### Exercise: effective electron mass and band gap for a set of crystals of three elements

For this exercise we take 12 crystals of three elements and tabulate their effective electron mass and band gap. Every value was calculated with PBE+D3, using GPAW 26.7.0. It should be borne in mind that the atomic positions and cell shapes come from a prior relaxation with PBE+D3(BJ).

<table>
<tr><th>crystal</th><th>structure</th><th>electron mass (mₑ)</th><th>band gap (eV)</th></tr>
<tr><td>CdSnS2</td><td>R3m</td><td>0.61</td><td>0.57</td></tr>
<tr><td>CdHgCl4</td><td>C2/m</td><td>0.41</td><td>2.42</td></tr>
<tr><td>MgSn5O6</td><td>P4mm</td><td>0.34</td><td>0.46</td></tr>
<tr><td>Sn3Se5S</td><td>R3</td><td>0.28</td><td>0.46</td></tr>
<tr><td>Al6PN5</td><td>P-6m2</td><td>0.23</td><td>1.25</td></tr>
<tr><td>GaInS2</td><td>R3m</td><td>0.16</td><td>0.94</td></tr>
<tr><td>B6PN5</td><td>P-6m2</td><td>0.11</td><td>0.51</td></tr>
<tr><td>In2SeS</td><td>R3m</td><td>0.11</td><td>0.55</td></tr>
<tr><td>Ga4TeSe3</td><td>P3m1</td><td>0.09</td><td>0.45</td></tr>
<tr><td>GaIn2Se3</td><td>Cm</td><td>0.08</td><td>0.41</td></tr>
<tr><td>In6Se5S</td><td>Cm</td><td>0.08</td><td>0.39</td></tr>
<tr><td>Ga2TeSe</td><td>P3m1</td><td>0.08</td><td>0.32</td></tr>
</table>

If we group together the 3 crystals that contain tin, their effective electron masses average 0.41 mₑ. The other crystals average 0.15 mₑ. As a general tendency, where the band gap is larger, the effective electron mass is larger too. This does not hold for every pair. Although the band gap of GaInS2 (0.94 eV) is larger than that of MgSn5O6 (0.46 eV), the effective electron mass of GaInS2 is smaller: 0.16 mₑ against 0.34 mₑ.

Band gaps obtained with PBE+D3 tend to be smaller than the measured gaps.